# Calculated elastic constant C13, bulk modulus and maximum zone-centre phonon frequency without LO shift for crystals that contain titanium

Below are calculated values of the elastic constant C13, bulk modulus and maximum zone-centre phonon frequency without LO shift for 9 crystals that contain titanium, obtained with PBE+D3(BJ) in the unnamed code.

```
crystal   structure  C13 (GPa)  bulk modulus (GPa)  max. phonon at Γ, no LO shift (cm⁻¹)
Ti2CS2       I4/mmm      20.44                  67                                584.05
ZrTiTe2N        R3m      23.08                  63                                489.98
TiNbS4        P-6m2      13.96                  54                                394.84
TiPtS4        P-3m1      19.43                  49                                361.42
Ti3SeS5        P3m1      13.18                  45                                395.40
TiSnSeS3       P3m1      13.66                  39                                364.15
HfTiSe4       P-3m1      12.07                  39                                288.65
TiBiO3          R-3       3.14                  32                                655.83
TiSiS4        P-4m2       9.39                  30                                608.96
```

As a rule, though not in every case, the crystals with a higher bulk modulus are also those with a higher elastic constant C13. A counterexample is Ti2CS2, whose bulk modulus (67 GPa) is higher than that of ZrTiTe2N (63 GPa) but whose elastic constant C13 (20.44 GPa) is lower than the value for ZrTiTe2N (23.08 GPa). At one end of the range sits ZrTiTe2N, whose elastic constant C13 is 23.08 GPa, and at the other end sits TiBiO3, with 3.14 GPa.